Calculations with r2SCAN in the unnamed code provide the density, maximum zone-centre phonon frequency without LO shift and formation energy of 10 crystals that contain tantalum, which are given in the table below.

| crystal | structure | density (g/cm³) | max. phonon at Γ, no LO shift (cm⁻¹) | formation energy (eV/atom) |
|---|---|---|---|---|
| TaSbO5 | I4mm | 4.949 | 1021 | −2.046 |
| Zr2TaC2N | P3m1 | 9.166 | 592 | −1.201 |
| TiTaNb2C4 | I-4m2 | 8.766 | 649 | −0.830 |
| TaMoC2 | P-3m1 | 11.267 | 647 | −0.137 |
| Ta8Cr | I4/mmm | 15.960 | 203 | 0.062 |
| Sr3TaIn3Si2O14 | P321 | 5.339 | 966 | −2.773 |
| Ta2VN3 | P-62m | 11.653 | 709 | −1.307 |
| K2TaVO6 | P4/mmm | 5.681 | 792 | −2.595 |
| TaAl2Ni | Heusler | 8.473 | 308 | −0.045 |
| Sc2TaNbO8 | P2 | 5.846 | 827 | −3.427 |

TaSbO5 shows the highest maximum zone-centre phonon frequency without LO shift in the table (1021 cm⁻¹), while the lowest belongs to Ta8Cr (203 cm⁻¹). The formation energy and the maximum zone-centre phonon frequency without LO shift tend to move in opposite directions: where the formation energy is higher, the maximum zone-centre phonon frequency without LO shift is usually lower. An exception is TaSbO5. Its formation energy of −2.046 eV/atom exceeds the −3.427 eV/atom of Sc2TaNbO8, but its maximum zone-centre phonon frequency without LO shift, 1021 cm⁻¹, is higher than that of Sc2TaNbO8, 827 cm⁻¹.